# Band gap and volume per atom of crystals of space group I-4m2

The following table reports the band gap and volume per atom of 7 crystals of space group I-4m2. All values were computed at the r2SCAN level with the unnamed code.

| crystal | band gap (eV) | volume per atom (Å³) |
|---|---|---|
| InGeSbTe4 | 0.000 | 31.163 |
| GaCu4AsO8 | 0.720 | 10.907 |
| Li2MgZrO4 | 3.681 | 9.914 |
| GeSb2Se4 | 0.000 | 26.114 |
| HfTiSiSnO8 | 3.058 | 11.362 |
| SrNiCuAs2 | 0.000 | 18.458 |
| Zr2SiGeO8 | 5.237 | 11.371 |

- The largest volume per atom in the table is that of InGeSbTe4, at 31.163 Å³, whereas Li2MgZrO4, at 9.914 Å³, has the smallest.
- Crystals with a larger volume per atom tend to have a smaller band gap.
- Not all crystals follow this pattern. The volume per atom is larger for Zr2SiGeO8 (11.371 Å³) than for GaCu4AsO8 (10.907 Å³), whereas the band gap of Zr2SiGeO8 (5.237 eV) is larger than that of GaCu4AsO8 (0.720 eV).
- For the 4 crystals that contain oxygen, the mean volume per atom amounts to 10.889 Å³. The remaining crystals average 25.245 Å³.
- Despite a similar volume per atom, 11.362 Å³ for HfTiSiSnO8 and 11.371 Å³ for Zr2SiGeO8, the two crystals differ considerably in band gap: 3.058 eV and 5.237 eV.